Data on surface energy and mean nearest-neighbour distance for films that contain indium

For 14 films that contain indium, the table reports surface energy and mean nearest-neighbour distance. All entries come from CHGNet 0.3.0 calculations run in the chgnet package.

| crystal | crystal structure | film | surface energy (J/m²) | mean nearest-neighbour distance (Å) |
|---|---|---|---|---|
| InBi(100) | P4/nmm | 7.3 Å | 0.093 | 3.0237 |
| Al2InSb3(11-20) | P3m1 | 9.0 Å | 0.252 | 2.6690 |
| GaIn4As5(100) | Imm2 | 6.5 Å | 0.177 | 2.5656 |
| Ga2In3As5(100) | I-4m2 | 6.4 Å | 0.200 | 2.5491 |
| InP(110) | zinc blende | 8.4 Å | 0.196 | 2.5084 |
| GaIn3P4(010) | Cm | 8.1 Å | 0.190 | 2.4405 |
| InCuSe2(110) | I-42d | 6.2 Å | 0.179 | 2.4285 |
| GaIn2Sb2N(100) | I-4m2 | 8.2 Å | 0.155 | 2.4113 |
| AlInP2(11-20) | R3m | 8.0 Å | 0.359 | 2.3934 |
| Al2In2P3N(11-20) | P3m1 | 7.7 Å | 0.370 | 2.2846 |
| ScInN2(110) | P4/mmm | 6.8 Å | 0.328 | 2.2212 |
| InN(110) | zinc blende | 5.3 Å | 0.737 | 2.1236 |
| In2O3(100) | C2/m | 17.4 Å | 0.562 | 2.1147 |
| AlInSbN(11-20) | P3m1 | 3.9 Å | 0.256 | 2.0816 |

Across the table, surface energy mostly falls as mean nearest-neighbour distance increases, so a larger mean nearest-neighbour distance tends to mean a lower surface energy. Consider Al2InSb3(11-20) and GaIn2Sb2N(100). Although the mean nearest-neighbour distance of Al2InSb3(11-20) is larger (2.6690 Å against 2.4113 Å), its surface energy is higher: 0.252 J/m² against 0.155 J/m².

Among all entries, InN(110) shows the highest surface energy (0.737 J/m²) and InBi(100) the lowest (0.093 J/m²). Averaged over the 4 crystals that contain gallium, the surface energy is 0.180 J/m². For the rest, it is 0.333 J/m².